Listed here are 10 crystals that contain gallium together with their band gap, elastic constant C13 and Debye temperature. The calculations used PBEsol as implemented in the unnamed code. Band gaps from PBEsol usually come out smaller than in measurements. Such calculations leave open whether all of these crystals can be made, since some exist only on paper.

| crystal | structure | band gap (eV) | C13 (GPa) | elastic Debye temperature (K) |
|---|---|---|---|---|
| GaInAsP | P-4m2 | 0.38 | 51.56 | 309.35 |
| AlGa8Ni6 | R-3 | 0.00 | 80.51 | 440.81 |
| Al3Ga2As5 | R3m | 0.95 | 35.90 | 358.52 |
| GaN | wurtzite | 1.88 | 92.82 | 616.18 |
| Ga2In4As3N3 | P3m1 | 0.00 | 52.51 | 260.06 |
| MgGa2Se4 | I-4 | 1.87 | 31.03 | 232.18 |
| Sr2CaGa3Sn3H3 | R3 | 0.40 | 20.31 | 302.68 |
| GaCd2AgSe4 | I-42m | 0.32 | 48.82 | 194.82 |
| YGaO3 | P6_3cm | 3.06 | 139.54 | 532.84 |
| AlGa4Co5 | P4/mmm | 0.00 | 168.86 | 461.89 |

Crystals with a higher elastic constant C13 mostly have a higher Debye temperature as well. Ga2In4As3N3 and Al3Ga2As5 go against this: Ga2In4As3N3 has the higher elastic constant C13 of the two (52.51 GPa against 35.90 GPa), yet its Debye temperature is lower, 260.06 K against 358.52 K. GaCd2AgSe4 and Sr2CaGa3Sn3H3 are another exception. GaCd2AgSe4 has the higher elastic constant C13 (48.82 GPa against 20.31 GPa), yet its Debye temperature is lower, at 194.82 K compared with 302.68 K.